For 9 crystals that contain arsenic, we calculated the minimum direct gaps with r2SCAN, using GPAW 26.7.0. The results are collected in the table. The crystal structures were relaxed beforehand with PBE, a different method from the one used for these calculations. The mean atomic mass follows from the formula of each crystal, so it is not a calculated result.

| crystal | minimum direct gap (eV) | mean atomic mass (u) |
|---|---|---|
| LiAsO2 (R-3m) | 1.843 | 28 |
| K3As (P6_3/mmc) | 0.510 | 48 |
| Al2Ga4As3P3 (P-4m2) | 1.646 | 54 |
| AlGa3As2P2 (Cm) | 1.566 | 56 |
| GaAlAs2 (P3m1) | 1.102 | 62 |
| Ga4SbAsP2 (Cm) | 0.246 | 67 |
| Al2Ga2InAs5 (Cm) | 1.026 | 68 |
| AlGa2In3As3P3 (P31m) | 0.456 | 69 |
| Al4Ga2Sb4AsP (P3m1) | 0.468 | 70 |

If you compare the minimum direct gap and the mean atomic mass column, you will see that a larger minimum direct gap mostly goes with a lower mean atomic mass. Not every pair fits. Take AlGa3As2P2 (minimum direct gap 1.566 eV, mean atomic mass 56 u) and K3As (minimum direct gap 0.510 eV, mean atomic mass 48 u): AlGa3As2P2 has the larger minimum direct gap, yet its mean atomic mass is higher. The minimum direct gap ranges from 0.246 eV for Ga4SbAsP2 to 1.843 eV for LiAsO2.